Point defects in crystals that contain sulfur: maximum gap near the Fermi level and maximum atomic spin moment

The table below lists the maximum gap near the Fermi level and maximum atomic spin moment of 6 point defects in crystals that contain sulfur, all calculated with LDA in SIESTA 5.4.2. Before these calculations, all structures were relaxed with a different method, r2SCAN+rVV10.

| crystal | crystal structure | defect | max. gap near the Fermi level (eV) | max. spin moment of an atom (μB) |
|---|---|---|---|---|
| MnC2S2N2 | P-1 | N-on-C antisite, cell of 28 atoms | 0.4 | 4.4 |
| Sb2S3 | Pnma | W-doped, cell of 40 atoms | 0.6 | 1.8 |
| MoS2 | P6_3/mmc | Mo vacancy, cell of 23 atoms | 0.2 | 0.0 |
| PdGeS3 | C2/m | Bi-doped, cell of 30 atoms | 0.4 | 0.3 |
| SnS2 | CdI2 type | Ag-doped, cell of 27 atoms | 0.6 | 0.2 |
| HfS2 | CdI2 type | Ba-doped, cell of 27 atoms | 1.1 | 0.0 |

The maximum atomic spin moment and the maximum gap near the Fermi level do not appear to be related in any clear way for these crystals.